The entries of the following table give the estimated Vickers hardness, bulk modulus and mean nearest-neighbour distance of 9 crystals that contain gallium, as computed with SevenNet-l3i5+D3(BJ) in SevenNet 0.13.0.

```
crystal       structure  estimated Vickers hardness (GPa)  bulk modulus (GPa)  mean nearest-neighbour distance (Å)
AlGa2InSbAs3         Cm                              3.61                  58                                2.513
Ga2InN3          P6_3mc                             10.81                 155                                1.980
AlGaB2N4           Amm2                             23.96                 257                                1.696
AlGa2InSb4           Cm                              2.40                  43                                2.662
Ga2InP3          P6_3mc                              5.00                  68                                2.395
GaAlP2             P3m1                              6.12                  87                                2.355
Ga2InSb3         P6_3mc                              2.15                  38                                2.679
Ga4SbAs2P          Amm2                              4.29                  65                                2.425
GaInSb2            P3m1                              2.04                  40                                2.703
```

Among all entries, the highest bulk modulus is found for AlGaB2N4 and the lowest bulk modulus for Ga2InSb3, with values of 257 GPa and 38 GPa respectively. On the whole, the estimated Vickers hardness follows the bulk modulus, with crystals of higher bulk modulus mostly showing a higher estimated Vickers hardness.

A counterexample is provided by GaInSb2, whose bulk modulus of 40 GPa is higher than the 38 GPa of Ga2InSb3, while its estimated Vickers hardness of 2.04 GPa is lower than that of Ga2InSb3, which is 2.15 GPa. The 5 crystals that contain antimony have a mean bulk modulus of 49 GPa, while the mean for the remaining crystals is 142 GPa. Some of these crystals exist only on paper, and calculations of this kind do not reveal whether they can be made.